Below are elastic constant C12 and elastic constant C44 for 14 crystals that contain indium. They come from calculations with PET-OMat-S, carried out in UPET.

| crystal | structure | C12 (GPa) | C44 (GPa) |
|---|---|---|---|
| Ga2In3 | I4/mmm | 28.55 | 8.5 |
| InNi3CuAg | P-6m2 | 196.74 | 9.8 |
| GaIn3Br3 | Pm-3m | 9.15 | 11.9 |
| InAuSn | half-Heusler | 40.80 | 14.9 |
| InNi2BiSb2 | R3m | 52.97 | 23.8 |
| Li3In | Fm-3m | 20.04 | 24.0 |
| GaIn4P5 | R3m | 38.66 | 29.5 |
| GaIn2SbAs2 | I-4m2 | 22.84 | 30.6 |
| In2CdS4 | spinel | 55.69 | 33.8 |
| In3NiCu | P3m1 | 60.87 | 34.3 |
| LuIn2Pt | P4/mmm | 96.98 | 37.2 |
| Ga3In2As4P | I-4m2 | 21.21 | 41.7 |
| AlInP2 | P-4m2 | 30.99 | 49.0 |
| InNi2Cu | I4/mmm | 99.66 | 80.0 |

Sorting by elastic constant C44 does not bring the elastic constants C12 into any recognisable order.